## Table of density and Young's modulus for crystals that contain mercury

The density and Young's modulus of 20 crystals that contain mercury are listed below. They were computed with CP2K, using LDA. The mean atomic mass depends only on the formula, not on the calculations. The volumes here come from LDA. They are usually slightly smaller than measured, which makes the densities slightly too high.

```
crystal        structure  density (g/cm³)  Young's modulus (GPa)  mean atomic mass (u)
LaZnHg2          Heusler            11.11                   14.3                151.37
Hg2TeS             P-4m2             7.99                   32.4                140.21
CsHgSb          P6_3/mmc             6.66                   36.4                151.75
Hg2TeS               R3m             7.98                   36.8                140.21
Hg4TeSe3            P3m1             8.19                   38.4                145.86
Hg4TeS3            P-43m             7.92                   39.1                128.27
CdHgTeS             Pmm2             6.79                   39.6                118.16
Cd3HgTe4           P-43m             6.47                   40.8                131.03
Hg5Se2S3             R3m             8.00                   42.2                125.71
HgSnTeSe              Pm             8.21                   42.7                131.47
HgS          zinc blende             7.79                   43.8                116.33
CdHgSeS              R3m             6.74                   44.1                106.01
CdHgS2             P-4m2             6.37                   46.7                 94.28
ZnHg2Te3            Imm2             7.45                   47.4                141.56
CaHgO2              R-3m             6.86                   48.7                 68.17
HgZnTe2           P6_3mc             7.09                   49.9                130.29
CuAgHgSiTe4          I-4             6.62                   52.5                113.81
Cu2HgSiTe4          Aem2             6.64                   62.5                108.27
Zn3HgSe2S2          P3m1             5.93                   72.3                 77.35
Zn5HgS6             P3m1             5.08                   84.2                 59.99
```

Of all crystals in the table, Zn5HgS6 has the highest Young's modulus, at 84.2 GPa. The lowest Young's modulus belongs to LaZnHg2, at 14.3 GPa. Most crystals with a higher mean atomic mass have a lower Young's modulus. The rule is not strict.

Compare ZnHg2Te3 with CdHgTeS. The mean atomic mass is higher for ZnHg2Te3 (141.56 u) than for CdHgTeS (118.16 u). Still, the Young's modulus of ZnHg2Te3 is higher, at 47.4 GPa against 39.6 GPa. Likewise, HgZnTe2 has a higher mean atomic mass than HgS (130.29 u and 116.33 u). Its Young's modulus does not follow. It is higher, with 49.9 GPa for HgZnTe2 and 43.8 GPa for HgS.